The table below lists 7 crystals of space group I4/mmm that contain aluminium. For each crystal it gives the lattice parameter a and Fermi velocity. All values were calculated with r2SCAN+rVV10 in VASP.

| crystal | a (Å) | mean Fermi velocity (×10⁵ m/s) |
|---|---|---|
| VAl3 | 3.7367 | 2.04 |
| Cr2Al | 2.9160 | 3.06 |
| Al2Mo | 3.2165 | 3.26 |
| TiAl3 | 3.8181 | 4.99 |
| Al2Ir | 3.2376 | 5.68 |
| HfAl3 | 3.9165 | 6.95 |
| Al2Ni | 3.1099 | 7.95 |

The lattice parameter a does not rise or fall in any clear way with the Fermi velocity. For these crystals, the two seem unrelated. The lattice parameter a is largest for HfAl3. Its value is 3.9165 Å. The lattice parameter a is smallest for Cr2Al. Its value is 2.9160 Å.